The table below lists the density and mean nearest-neighbour distance of 17 crystals that contain scandium, as calculated with PBEsol in GPAW. While the other values are calculated, the mean atomic mass is simply obtained from the chemical formula.

| crystal | density (g/cm³) | mean atomic mass (u) | mean nearest-neighbour distance (Å) |
|---|---|---|---|
| YScAg2H8 (I-4) | 5.03 | 30 | 1.88 |
| Y3ScS4 (Pm-3m) | 4.66 | 55 | 2.70 |
| Sc2TeSe2 (I-4m2) | 4.47 | 75 | 2.64 |
| YScAg2S4 (Cmm2) | 5.04 | 60 | 2.56 |
| Sc2InN3 (C2/c) | 5.88 | 41 | 2.22 |
| LaYSc2O6 (P4/mmm) | 5.38 | 41 | 2.15 |
| ScAs (P6_3/mmc) | 4.07 | 60 | 2.66 |
| YSc2F9 (Cmmm) | 2.76 | 29 | 2.03 |
| MgScS2I (I-4m2) | 3.29 | 52 | 2.55 |
| NaScSi2O6 (C2/c) | 3.18 | 22 | 1.75 |
| ScNiSb (half-Heusler) | 6.84 | 75 | 2.61 |
| ScNbGa2 (Pmmm) | 6.83 | 69 | 2.81 |
| LaYScTl9 (P3m1) | 11.44 | 176 | 3.21 |
| Sc3SbTe3Se3 (Cm) | 5.40 | 88 | 2.73 |
| LaScB6C6 (R3m) | 4.03 | 23 | 1.65 |
| YSc3Cu4 (Im-3m) | 5.68 | 60 | 2.83 |
| Sc3Ir2RuP3 (Amm2) | 8.93 | 79 | 2.51 |

- For most pairs of crystals in the table, the one whose mean nearest-neighbour distance is larger also has the higher mean atomic mass.
- One exception is Y3ScS4 compared with Sc3Ir2RuP3. Although the mean nearest-neighbour distance of Y3ScS4 is larger, at 2.70 Å against 2.51 Å, its mean atomic mass of 55 u is lower than the 79 u of Sc3Ir2RuP3.
- Another case that does not follow the tendency involves YSc3Cu4 and Sc2TeSe2. The mean nearest-neighbour distance of YSc3Cu4 is larger (2.83 Å against 2.64 Å), but its mean atomic mass of 60 u is lower than that of Sc2TeSe2, which is 75 u.